Here we summarize LDA calculations in CP2K 2026.2 of the band gap, ionisation energy and electron affinity for 13 films that contain arsenic. Structure relaxation had been done separately, with PBEsol.

| crystal | crystal structure | film | band gap (eV) | ionisation energy (eV) | electron affinity (eV) |
|---|---|---|---|---|---|
| GaIn2As3(11-20) | P3m1 | 6.3 Å | 0.3 | 5.045 | 4.7 |
| Ga5InAs6(010) | Cm | 18.2 Å | 0.6 | 4.911 | 4.3 |
| InAs(110) | zinc blende | 10.8 Å | 0.6 | 4.932 | 4.4 |
| GaBAs2(11-20) | R3m | 7.4 Å | 0.7 | 5.115 | 4.5 |
| AlIn2Sb2As(11-20) | P3m1 | 11.1 Å | 0.7 | 4.912 | 4.2 |
| GaAs(10-10) | wurtzite | 10.4 Å | 0.9 | 4.955 | 4.1 |
| Ga3In2As5(11-20) | R3m | 8.2 Å | 1.0 | 5.014 | 4.0 |
| In3AsP2(11-20) | P3m1 | 8.4 Å | 1.1 | 5.247 | 4.2 |
| Al3InBi3As(010) | Cm | 4.4 Å | 1.3 | 5.042 | 3.7 |
| GaInSbAs(11-20) | P3m1 | 4.3 Å | 1.4 | 5.325 | 3.9 |
| AlGa2As3(11-20) | P3m1 | 4.0 Å | 1.6 | 5.412 | 3.8 |
| Al3AsP2(11-20) | P3m1 | 3.9 Å | 2.1 | 6.047 | 3.9 |
| Al4AsP3(11-20) | R3m | 3.9 Å | 2.1 | 6.093 | 3.9 |

Crystals that contain phosphorus, 3 in this table, average 1.8 eV in band gap, while the others average 0.9 eV. As a rule, the band gap is smaller where the electron affinity is larger, with some exceptions. One exception is Al3AsP2(11-20), with an electron affinity of 3.9 eV and a band gap of 2.1 eV, compared with Al3InBi3As(010), with an electron affinity of 3.7 eV and a band gap of 1.3 eV. Its electron affinity is larger, but its band gap is larger.